Computed values of ionisation energy, minimum direct gap and electron affinity for films with (100) faces

The table lists the ionisation energy, minimum direct gap and electron affinity of 18 films with (100) faces, calculated with r2SCAN+D3(BJ) in the unnamed plane-wave code.

```
crystal          crystal structure    film  ionisation energy (eV)  minimum direct gap (eV)  electron affinity (eV)
Ag2SnSeS2(100)              Cmc2_1  18.3 Å                   5.496                    0.917                   4.580
SiC(100)                      C2/m  19.9 Å                   4.180                    1.003                   3.488
NaScZn4N4(100)                P2/m   5.8 Å                   3.684                    1.066                   2.618
BaCdPF(100)                 P4/nmm   6.6 Å                   3.743                    1.119                   2.731
Ba2HfSe4(100)               I4/mmm  12.8 Å                   4.565                    1.250                   3.567
ZnO(100)                  P4_2/mnm  11.0 Å                   5.769                    1.412                   4.356
Ag2HgGeSe4(100)              I-42m   5.9 Å                   5.891                    1.444                   4.477
V2O5(100)                     Pmmn   8.8 Å                   7.418                    1.771                   5.693
ZnP2(100)                   Pna2_1   9.2 Å                   5.135                    1.882                   3.591
AlGa4P5(100)                  Imm2   3.9 Å                   5.900                    2.247                   3.653
GaAlN2(100)                  P-4m2  11.0 Å                   5.800                    2.725                   3.316
Ga2O3(100)                    Pbcn  11.0 Å                   6.790                    3.020                   3.813
ZrTiO4(100)                   Pmma   9.7 Å                   6.684                    3.103                   4.049
LaSbO4(100)                   Pbcn   8.1 Å                   6.866                    3.152                   3.729
HfO2(100)                 P4_2/nmc   8.9 Å                   5.312                    3.830                   1.557
LaScO3(100)                   Pnma  11.5 Å                   5.837                    4.159                   1.793
KLaHf2O6(100)                I-42m   8.5 Å                   6.144                    4.198                   1.998
SiO2(100)                   rutile   8.4 Å                   9.086                    5.659                   3.426
```

With 5.659 eV, SiO2(100) has the largest minimum direct gap of all, while the minimum direct gap of Ag2SnSeS2(100), 0.917 eV, is the smallest in the table. The minimum direct gap and the ionisation energy mostly rise together: crystals with a larger minimum direct gap usually show a higher ionisation energy. Compare HfO2(100) and V2O5(100): the first has the larger minimum direct gap, 3.830 eV against 1.771 eV, but its ionisation energy is lower, 5.312 eV against 7.418 eV. A mean minimum direct gap of 3.367 eV is found for the 9 crystals that contain oxygen, compared with 1.517 eV for the rest.